## Calculated volume per atom, transverse speed of sound and Young's modulus of crystals of three elements

Listed below are 9 crystals of three elements with their volume per atom, transverse speed of sound and Young's modulus, as obtained from LDA calculations in SIESTA 5.4.2. Unlike the other columns, the mean atomic mass is determined by the composition alone and does not come from the calculations.

<table>
<tr><th>crystal</th><th>volume per atom (Å³)</th><th>transverse speed of sound (km/s)</th><th>Young's modulus (GPa)</th><th>mean atomic mass (u)</th></tr>
<tr><td>NiPtMo (Imm2)</td><td>13.21</td><td>3.000</td><td>346.19</td><td>116.57</td></tr>
<tr><td>BaPbO3 (Imma)</td><td>15.62</td><td>2.000</td><td>91.59</td><td>78.51</td></tr>
<tr><td>Zr2CN (P4/mmm)</td><td>12.10</td><td>5.186</td><td>465.16</td><td>52.12</td></tr>
<tr><td>Sr3PbS4 (Pm-3m)</td><td>25.83</td><td>2.709</td><td>88.65</td><td>74.79</td></tr>
<tr><td>CoSiGe (P4/nmm)</td><td>13.30</td><td>2.821</td><td>143.17</td><td>53.22</td></tr>
<tr><td>CaSnTe2 (P4/mmm)</td><td>30.89</td><td>2.175</td><td>66.89</td><td>103.50</td></tr>
<tr><td>CaSn3Te4 (Pm-3m)</td><td>30.90</td><td>2.147</td><td>71.16</td><td>113.33</td></tr>
<tr><td>Ga2InSb3 (P3m1)</td><td>30.10</td><td>2.128</td><td>66.21</td><td>103.26</td></tr>
<tr><td>KMgF3 (cubic perovskite)</td><td>11.99</td><td>4.077</td><td>138.25</td><td>24.08</td></tr>
</table>

A tendency is seen for the transverse speed of sound to be lower where the volume per atom is larger. An exception to this tendency is CaSnTe2: its volume per atom is larger than that of BaPbO3 (30.89 Å³ against 15.62 Å³), yet its transverse speed of sound is higher (2.175 km/s against 2.000 km/s).

Calculated volumes are usually slightly underestimated by LDA, and the densities are slightly overestimated as a result.